### Calculated values: volume per atom, elastic constant C33 and elastic constant C12 of crystals that contain rubidium

The table below lists the volume per atom, elastic constant C33 and elastic constant C12 of 6 crystals that contain rubidium, calculated with LDA in the unnamed code. The chemical formula fixes the mean atomic mass, so this quantity requires no calculation.

| crystal | structure | volume per atom (Å³) | C33 (GPa) | C12 (GPa) | mean atomic mass (u) |
|---|---|---|---|---|---|
| Rb2TaNbO6 | P4/mmm | 12.72 | 448.07 | 89.57 | 54.08 |
| Rb2PdC2 | P-3m1 | 24.39 | 281.15 | 22.20 | 60.28 |
| Rb3TaO8 | I-42m | 15.30 | 62.73 | 35.23 | 47.11 |
| CsRb2TaO8 | I-42m | 16.14 | 61.57 | 40.99 | 51.07 |
| Cs2RbTaO8 | I-42m | 16.65 | 58.71 | 27.84 | 55.02 |
| Cs2RbTaS8 | I-42m | 26.52 | 45.08 | 19.17 | 65.73 |

At 448.07 GPa, Rb2TaNbO6 has the highest elastic constant C33 in the table, and Cs2RbTaS8, at 45.08 GPa, has the lowest. Crystals with a higher elastic constant C33 generally have a smaller volume per atom. Compared with CsRb2TaO8, Rb2PdC2 has a higher elastic constant C33 (281.15 GPa versus 61.57 GPa) but a larger volume per atom (24.39 Å³ versus 16.14 Å³), contrary to the general pattern. LDA usually gives volumes slightly smaller than measured, and so densities slightly too high.